Calculated Debye temperature and Young's modulus: crystals that contain nitrogen

Here we have 11 crystals that contain nitrogen, and for each one the table lists the Debye temperature and Young's modulus, all calculated with MACE-MPA-0+D3(BJ) in MACE.

| crystal | structure | elastic Debye temperature (K) | Young's modulus (GPa) |
|---|---|---|---|
| GaB3N4 | P-43m | 1132.95 | 497.50 |
| Al2B3PN4 | Imm2 | 955.95 | 295.88 |
| Al5GaN6 | P31m | 802.35 | 268.14 |
| YSc7In4N12 | I4mm | 668.41 | 313.28 |
| Si3Ge2SnN8 | Pm | 591.13 | 195.85 |
| SiGe3N4O2 | P1 | 532.91 | 149.50 |
| ScGa2N3 | Imm2 | 514.79 | 170.95 |
| Hf2GeN2O3 | Cmc2_1 | 408.10 | 173.02 |
| ScInN2 | R3m | 389.79 | 115.61 |
| Zn2BrN | Pnma | 253.56 | 54.70 |
| BaCSIN | P2_1/m | 181.50 | 28.03 |

As a rough rule in this table, a higher Debye temperature goes along with a higher Young's modulus, with some exceptions. Take SiGe3N4O2 and Hf2GeN2O3, though. The Debye temperature of SiGe3N4O2 is higher, 532.91 K to 408.10 K, but its Young's modulus, at 149.50 GPa, is lower than the 173.02 GPa of Hf2GeN2O3. Nothing in the table has a Debye temperature above that of GaB3N4, 1132.95 K, or below that of BaCSIN, 181.50 K.